### Calculated surface energy, mean nearest-neighbour distance and work function of films with (110) faces

For this exercise, 15 films with (110) faces were calculated with r2SCAN in the unnamed plane-wave code, and the table gives their surface energy, mean nearest-neighbour distance and work function.

| crystal | crystal structure | film | surface energy (J/m²) | mean nearest-neighbour distance (Å) | work function (eV) |
|---|---|---|---|---|---|
| W4Mo3(110) | I4/mmm | 4.4 Å | 3.17 | 2.5734 | 4.506 |
| ZrN(110) | rock salt | 9.7 Å | 2.76 | 2.2115 | 2.652 |
| TaNbRu2(110) | P4/mmm | 6.4 Å | 2.56 | 2.6514 | 4.638 |
| MoSi2(110) | I4/mmm | 13.5 Å | 2.29 | 2.5520 | 4.102 |
| Al2CoNi(110) | P4/mmm | 9.9 Å | 2.02 | 2.4200 | 4.880 |
| Y4TaN5(110) | I4 | 15.8 Å | 1.88 | 2.2161 | 2.645 |
| Ti2AlGa(110) | Pmmm | 11.6 Å | 1.80 | 2.7690 | 4.335 |
| AuPd(110) | P4/mmm | 10.0 Å | 1.49 | 2.8163 | 5.331 |
| Al2Cu(110) | antifluorite | 4.1 Å | 1.39 | 2.4479 | 4.540 |
| YPt2Ge2(110) | P4/nmm | 8.4 Å | 1.09 | 2.5727 | 4.269 |
| Th3LaZn2(110) | Fmm2 | 4.8 Å | 1.05 | 2.9323 | 3.095 |
| LiGaAu(110) | half-Heusler | 19.1 Å | 0.67 | 2.5743 | 3.494 |
| InAs(110) | rock salt | 8.0 Å | 0.55 | 2.7116 | 4.871 |
| Li(110) | fcc | 9.2 Å | 0.54 | 3.0674 | 3.045 |
| Sn(110) | fcc | 8.5 Å | 0.31 | 3.1543 | 4.101 |

- Here the surface energy and the mean nearest-neighbour distance tend to move in opposite directions.
- A case that runs against it is W4Mo3(110), whose surface energy of 3.17 J/m² exceeds the 1.88 J/m² of Y4TaN5(110), while its mean nearest-neighbour distance of 2.5734 Å is larger than the value for Y4TaN5(110), 2.2161 Å.
- The surface energy ranges from 0.31 J/m² for Sn(110) up to 3.17 J/m² for W4Mo3(110).